**Density of states near the Fermi level and work function of films with (001) faces**

PySCF calculations with PBE give the density of states near the Fermi level and work function listed here for 6 films with (001) faces. Atomic positions and cells were first relaxed with LDA.

```
crystal     crystal structure                     film  DOS within 0.2 eV of the Fermi level (states/eV per atom)  work function (eV)
CaGe(001)                   –   8 Å, Ca at the surface                                                      0.467                3.33
W(001)                    bcc                   11.0 Å                                                      0.816                4.08
Ag(001)                     –  12 Å, Ag at the surface                                                      0.249                4.23
CuAg2(001)                  –  12 Å, Cu at the surface                                                      0.282                4.39
Ag2Au(001)                  –  12 Å, Au at the surface                                                      0.251                5.03
Ag2Pt(001)                  –  12 Å, Pt at the surface                                                      0.655                5.75
```

W(001) has the highest density of states near the Fermi level in the table, 0.816 states/eV per atom, and Ag(001) the lowest, 0.249 states/eV per atom. The work function does not follow the density of states near the Fermi level in any clear way here.